# Crystals of space group R3m that contain nitrogen: elastic constant C44, elastic constant C13, Poisson's ratio and Young's modulus

For 18 crystals of space group R3m that contain nitrogen, the elastic constant C44, elastic constant C13, Poisson's ratio and Young's modulus were obtained from MACE-MPA-0 calculations carried out with MACE 0.3.16, and the results are collected in the following table.

```
crystal,C44 (GPa),C13 (GPa),Poisson's ratio,Young's modulus (GPa)
CuTeCN,9.33,33.4,0.364,31.8
InBSbN,17.44,42.0,0.340,59.1
In5P4N,24.83,45.9,0.324,75.4
Sc3In2N5,35.53,81.5,0.348,111.1
ZrTaSiN,63.48,115.2,0.355,112.3
MgSnN2,46.55,70.2,0.309,148.2
Ga3In2N5,50.54,62.5,0.283,163.6
Zr4N3,40.04,113.4,0.328,188.0
Zr2Hf2N3,63.45,137.4,0.317,237.1
Hf2V2N3,75.30,159.2,0.317,251.6
YSc2In2N5,91.20,83.5,0.242,261.9
Y2Sc2AlN5,118.86,85.3,0.237,292.8
ZrHf2Cr2N5,126.15,151.7,0.284,293.0
HfWCN,143.46,206.3,0.320,303.3
Sc3AlGaN5,109.94,89.4,0.258,308.9
Ti2Nb2VN5,180.99,218.6,0.297,330.1
Zr2Hf3CN4,164.42,174.7,0.260,379.1
Ti3Nb2C2N3,185.55,208.5,0.272,402.3
```

Among the crystals in the table, Ti3Nb2C2N3 has the highest Young's modulus, at 402.3 GPa, while CuTeCN has the lowest, at 31.8 GPa. As a rule, those crystals whose Young's modulus is higher also have an elastic constant C44 that is higher. An exception is Zr4N3 compared with ZrTaSiN. Its Young's modulus is higher: 188.0 GPa versus 112.3 GPa. Its elastic constant C44 is lower: 40.04 GPa versus 63.48 GPa. Sc3AlGaN5 and ZrHf2Cr2N5 also run against the tendency: the Young's modulus is higher for Sc3AlGaN5, at 308.9 GPa compared with 293.0 GPa, while the elastic constant C44 of Sc3AlGaN5, 109.94 GPa, is lower than that of ZrHf2Cr2N5, 126.15 GPa. Those 5 crystals in the table that contain indium average 134.2 GPa in Young's modulus, while the others average 252.2 GPa. Whether each of these crystals can actually be made is not settled by such calculations, and some are known only on paper.